For this part of the work we calculated the outward shift of the neighbours, defect formation energy and density of states near the Fermi level of 10 point defects in crystals that contain niobium, using PBE as implemented in VASP 6.6.1, and the results are collected in the table below.

```
crystal    crystal structure                                               defect  mean outward shift of neighbours (Å)  defect formation energy (eV)  DOS within 0.4 eV of the Fermi level (states/eV per atom)
TaNbN2                    Cm    Ta-on-Nb antisite (site 2 of 2), cell of 24 atoms                                -0.011                          0.05                                                      0.084
TaNbC2                 P-6m2                  Ta-on-Nb antisite, cell of 32 atoms                                -0.010                         -0.10                                                      0.227
Nb5Si3              P6_3/mcm                         Si vacancy, cell of 31 atoms                                 0.007                          2.19                                                      0.740
TiNbCo4                F-43m                  Ti-on-Co antisite, cell of 24 atoms                                 0.013                          0.00                                                      1.439
Ta2NbC3                 Immm                         Nb vacancy, cell of 29 atoms                                 0.036                          3.77                                                      0.277
Ta3NbSiC3               Immm  C vacancy (next to 2 Nb and 4 Ta), cell of 31 atoms                                 0.039                          0.51                                                      0.460
HfTaNbC3                I4mm                         Nb vacancy, cell of 29 atoms                                 0.063                          4.87                                                      0.254
Ti2NbCN2                P3m1           Ti vacancy (next to 6 N), cell of 23 atoms                                 0.084                          3.42                                                      0.344
Zr3NbC4                 R-3m                         Nb vacancy, cell of 31 atoms                                 0.087                          7.30                                                      0.282
TiNbRu2               P4/mmm                  Ru-on-Ti antisite, cell of 32 atoms                                 0.106                          2.64                                                      0.871
```

As the defect formation energy becomes higher, the outward shift of the neighbours generally becomes larger as well, though a few crystals may depart from this pattern. The comparison between the Nb vacancy in HfTaNbC3 and the Ru-on-Ti antisite in TiNbRu2 runs the other way. Although the defect formation energy of the Nb vacancy in HfTaNbC3 is higher, at 4.87 eV against 2.64 eV, its outward shift of the neighbours is smaller, at 0.063 Å against 0.106 Å. For the rest of the table the mean outward shift of the neighbours is 0.030 Å, whereas for the 3 crystals that contain titanium it is 0.068 Å. The outward shift of the neighbours ranges from -0.011 Å for the Ta-on-Nb antisite in TaNbN2 up to 0.106 Å for the Ru-on-Ti antisite in TiNbRu2.

The defect energies are for neutral defects, taking the pure elements as the reservoir for the atoms that are added or removed.